The table lists Fermi velocity and density of states near the Fermi level for 7 crystals that contain gallium, all calculated with vdW-DF-C09 in SIESTA. All structures come from an earlier relaxation with PBE, a different method.

| crystal | mean Fermi velocity (×10⁵ m/s) | DOS within 0.2 eV of the Fermi level (states/eV per atom) |
|---|---|---|
| GaHgTeSe (P4/mmm) | 7.951 | 0.39 |
| GaAgTeSe (P4/mmm) | 7.877 | 0.44 |
| GaInSe2 (P4/mmm) | 7.692 | 0.42 |
| GaCuTeSe (P4/mmm) | 7.084 | 0.44 |
| GaRu (CsCl type) | 4.596 | 0.95 |
| NaGaTeSe (P4/mmm) | 2.873 | 0.72 |
| GaCo (CsCl type) | 2.638 | 0.65 |

In most cases, the Fermi velocity is lower where the density of states near the Fermi level is higher. Against the trend, the Fermi velocity of GaRu (4.596 ×10⁵ m/s) is higher than that of GaCo (2.638 ×10⁵ m/s), even though the density of states near the Fermi level of GaRu is higher, 0.95 states/eV per atom against 0.65 states/eV per atom.